A table of band gaps for crystals of space group P4/mmm

This table gives calculated values of band gaps for 17 crystals of space group P4/mmm. The calculations were done with HSE06 in VASP 6.6.1. Note for beginners: the structures were not relaxed with the same method. That step was done beforehand with r2SCAN. The mean atomic mass in the table is not a result of the calculations. It follows directly from the chemical formula.

| crystal | mean atomic mass (u) | band gap (eV) |
|---|---|---|
| Ba2NbRuO6 | 56 | 0.0 |
| Ba2SeS | 96 | 3.0 |
| BaSr2Sn3O9 | 54 | 2.8 |
| AlCo5Si4 | 43 | 0.0 |
| FeSi2 | 37 | 0.0 |
| Sc5GaN6 | 32 | 1.1 |
| Al2AsN | 36 | 0.0 |
| YSc2InN4 | 44 | 1.2 |
| Sr2ScNbO6 | 41 | 2.0 |
| Ca2SnPbO6 | 50 | 1.5 |
| Ca2ScNbO6 | 31 | 2.6 |
| HfSnPb2O6 | 81 | 3.6 |
| Zn4Se3S | 66 | 0.0 |
| TiRh | 75 | 0.0 |
| SrHf2PbO6 | 75 | 4.5 |
| BaTa2PbO6 | 80 | 0.0 |
| WMoO6 | 47 | 0.8 |

There is no clear link between the mean atomic mass and the band gap among these crystals. Averaged over the 3 crystals that contain strontium, the band gap is 3.1 eV, compared with 1.0 eV for the remaining crystals.